Crystals of space group R-3m that contain nitrogen: lattice parameters a

Calculations with vdW-DF-C09 in SIESTA were carried out for 8 crystals of space group R-3m that contain nitrogen. The table lists the resulting lattice parameters a. No calculation was needed for the mean atomic mass, which followed from the formula.

```
crystal   mean atomic mass (u)  a (Å)
MgGeN2                   31.24  2.997
Ti5C2N3                  30.54  3.007
Zr2Hf3N5                 78.80  3.209
Hf5C2N3                  95.85  3.224
Zr5C2N3                  52.22  3.264
Y2Sc3N5                  38.27  3.279
NaN3                     16.25  3.589
ZrNCl                    46.89  3.598
```

The largest lattice parameter a in the table belonged to ZrNCl, at 3.598 Å, and the smallest to MgGeN2, at 2.997 Å. The mean atomic mass did not follow the lattice parameter a in any evident way.